Calculated work function and surface energy are given for 12 films that contain sulfur, using r2SCAN as implemented in the unnamed code.

| crystal | crystal structure | film | work function (eV) | surface energy (J/m²) |
|---|---|---|---|---|
| Zr2S(11-20) | CdI2 type | 3.5 Å | 3.7 | 1.69 |
| Ti2SeS(11-20) | P-6m2 | 9.8 Å | 3.8 | 1.07 |
| TiS(10-10) | NiAs type | 11.3 Å | 4.0 | 1.14 |
| Sn2SeS(11-20) | R-3m | 10.5 Å | 4.2 | 0.39 |
| Nb3S4(0001) | P6_3/m | 5.0 Å | 4.3 | 1.10 |
| NiSbS(001) | P2_13 | 11.7 Å | 4.8 | 0.51 |
| CoSbS(100) | Pmn2_1 | 5.4 Å | 4.8 | 1.24 |
| Cd3SeS2(11-20) | P-3m1 | 5.8 Å | 5.0 | 0.83 |
| CuAsS(001) | Pnma | 8.0 Å | 5.0 | 1.07 |
| NbPS(001) | Immm | 6.0 Å | 5.2 | 1.47 |
| CoS(10-10) | NiAs type | 5.7 Å | 5.4 | 0.62 |
| RuS2(001) | Pnnm | 3.6 Å | 5.5 | 1.08 |

Across the set, work function spans 3.7 eV (Zr2S(11-20)) to 5.5 eV (RuS2(001)). Within this table, surface energy gives little indication of work function. Despite similar surface energies, 1.10 J/m² for Nb3S4(0001) and 1.08 J/m² for RuS2(001), their work functions differ clearly: 4.3 eV against 5.5 eV.